**Reading a table of change in volume per atom, maximum gap near the Fermi level and substitution energy for chlorine-doped crystals**

We calculated the change in volume per atom, maximum gap near the Fermi level and substitution energy of 14 chlorine-doped crystals with r2SCAN, running the calculations in the unnamed plane-wave code. The table gathers the results.

```
crystal      crystal structure                      defect  change in volume (%)  max. gap near the Fermi level (eV)  substitution energy (eV)
Mg2ZnCdO4               P4/mmm  Cl-doped, cell of 32 atoms                  5.99                                 0.9                       4.5
CuPN2                    I-42d  Cl-doped, cell of 32 atoms                  5.89                                 1.0                       4.9
LuScAl2O6                P-3m1  Cl-doped, cell of 30 atoms                  4.41                                 4.3                       6.1
MgCu2SiSe4              Pmn2_1  Cl-doped, cell of 32 atoms                  1.06                                 0.7                       0.6
Ga2S3                       Cc  Cl-doped, cell of 30 atoms                  1.67                                 1.7                       1.0
Ta2O5                     Cmmm  Cl-doped, cell of 28 atoms                  2.88                                 2.9                       3.7
ZnWO4                     P2/c  Cl-doped, cell of 24 atoms                  6.83                                 2.6                       3.4
Li3AsO4                 Pmn2_1  Cl-doped, cell of 32 atoms                  5.93                                 2.7                       3.5
ZnCu2GeS4               Pmn2_1  Cl-doped, cell of 32 atoms                  1.74                                 0.4                       0.6
Zn3Cd3TeSe5               P3m1  Cl-doped, cell of 36 atoms                  2.15                                 0.8                       1.0
Zn3CdTe2SeS                 Cm  Cl-doped, cell of 32 atoms                  2.38                                 1.3                       1.1
LiF                  rock salt  Cl-doped, cell of 54 atoms                  4.50                                 8.9                       3.7
NbAlO4                    Pbcn  Cl-doped, cell of 48 atoms                  2.39                                 3.2                       4.5
BN                    wurtzite  Cl-doped, cell of 72 atoms                  2.37                                 4.4                      13.7
```

As a rough rule, crystals with a larger maximum gap near the Fermi level also tend to have a higher substitution energy. The trend breaks for Cl-doped ZnWO4 and Cl-doped Mg2ZnCdO4: Cl-doped ZnWO4 has a larger maximum gap near the Fermi level (2.6 eV, against 0.9 eV for Cl-doped Mg2ZnCdO4), but the substitution energy of Cl-doped ZnWO4 is lower, at 3.4 eV against 4.5 eV. Group the crystals by whether they contain selenium. The 3 that do have a mean substitution energy of 0.9 eV, the others one of 4.5 eV. These are neutral defects. Their energies are for exchanging atoms with the pure elements.